# Band gap, mean nearest-neighbour distance and density for a set of crystals that contain calcium

Below are 11 crystals that contain calcium with their band gap, mean nearest-neighbour distance and density. The values come from r2SCAN calculations run in GPAW 26.7.0. The mean atomic mass comes from the formula alone, not from the calculations.

| crystal | structure | band gap (eV) | mean atomic mass (u) | mean nearest-neighbour distance (Å) | density (g/cm³) |
|---|---|---|---|---|---|
| Ca2PBr | P-6m2 | 1.68 | 47.76 | 2.8833 | 2.5 |
| CaBr2 | Pnnm | 5.17 | 66.63 | 2.8994 | 3.3 |
| Ca2ZnN2 | I4/mmm | 1.02 | 34.71 | 2.0550 | 3.6 |
| SrCa2P2O8 | R-3m | 6.10 | 27.52 | 1.7438 | 3.9 |
| CaTiO3 | R3m | 2.74 | 27.19 | 1.9891 | 3.9 |
| CaY2Se4 | P2/m | 1.54 | 76.25 | 2.8590 | 4.5 |
| BaSrCaMoO6 | F-43m | 2.46 | 45.70 | 2.1530 | 5.3 |
| CaCuSb | P6_3/mmc | 0.00 | 75.13 | 2.8030 | 5.3 |
| CaPd | CsCl type | 0.00 | 73.25 | 3.0437 | 5.6 |
| BaCaPd4As4 | I4/mmm | 0.00 | 90.28 | 2.7252 | 7.2 |
| CaHg | CsCl type | 0.00 | 120.33 | 3.2621 | 7.5 |

There is a broad trend in the table. A larger mean nearest-neighbour distance tends to go with a higher mean atomic mass, though not in every case. CaBr2 and BaCaPd4As4 go against this. Although CaBr2 has the larger mean nearest-neighbour distance of the two (2.8994 Å and 2.7252 Å), its mean atomic mass of 66.63 u is lower than the 90.28 u of BaCaPd4As4.